Calculated density, mean nearest-neighbour distance and density of states near the Fermi level for crystals of three elements

What follows is a table of density, mean nearest-neighbour distance and density of states near the Fermi level for 18 crystals of three elements, computed with r2SCAN in GPAW.

```
crystal                    density (g/cm³)  mean nearest-neighbour distance (Å)  DOS within 0.2 eV of the Fermi level (states/eV per atom)
ZrNbF6 (Fm-3m)                       3.464                                2.063                                                       1.10
TaNb3W4 (Cmmm)                      14.704                                2.751                                                       0.68
TaPtGe (P4/nmm)                     14.586                                2.616                                                       0.65
Zr6CN3 (R3)                          6.808                                2.272                                                       0.59
Ti3MoSi4 (Pmmm)                      5.068                                2.574                                                       0.55
CrPbO3 (cubic perovskite)            8.923                                2.086                                                       0.53
VWN2 (Imm2)                         11.606                                2.112                                                       0.51
TiAlCu2 (Heusler)                    6.241                                2.594                                                       0.39
In2AgAu (P3m1)                      10.308                                2.864                                                       0.39
WCO (C2/m)                          12.448                                1.892                                                       0.34
ZrTiSi4 (F222)                       4.525                                2.598                                                       0.33
TaNb2C3 (Immm)                       9.967                                2.228                                                       0.32
NbCo2Ni (P4/mmm)                     9.385                                2.551                                                       0.31
MnAlCu2 (Heusler)                    6.671                                2.566                                                       0.31
ZrTiGe2 (P4/mmm)                     6.214                                2.666                                                       0.24
Ag6AuPd (P4/mmm)                    11.572                                2.871                                                       0.22
HgHF (P4/nmm)                        9.918                                2.255                                                       0.15
Si5Sn2Pb (Cmm2)                      4.745                                2.491                                                       0.04
```

For Si5Sn2Pb the density of states near the Fermi level is 0.04 states/eV per atom, the lowest in the set, whereas ZrNbF6 reaches 1.10 states/eV per atom, the highest. Density and density of states near the Fermi level show no clear relation here. For the 4 entries that contain niobium, the mean density of states near the Fermi level comes to 0.60 states/eV per atom. The remaining crystals average 0.37 states/eV per atom.